Listed below are the calculated mean nearest-neighbour distance and density of states near the Fermi level of 10 crystals of space group P6/mmm. All values come from PBEsol calculations carried out in VASP.

| crystal | mean nearest-neighbour distance (Å) | DOS within 0.2 eV of the Fermi level (states/eV per atom) |
|---|---|---|
| Al2InBi3 | 3.01 | 0.49 |
| LuCu5 | 2.52 | 0.51 |
| IrPb | 2.80 | 0.38 |
| BaPt5 | 2.76 | 0.61 |
| TaC2 | 2.02 | 0.45 |
| ZrP2 | 2.52 | 0.59 |
| Li5Y | 2.88 | 0.85 |
| NiPd | 2.47 | 1.64 |
| LaMg3Si2 | 2.84 | 0.49 |
| InBi2 | 3.26 | 0.51 |

Of all crystals listed, NiPd has the highest density of states near the Fermi level (1.64 states/eV per atom), while IrPb has the lowest (0.38 states/eV per atom). The density of states near the Fermi level and the mean nearest-neighbour distance show no clear relation in this table.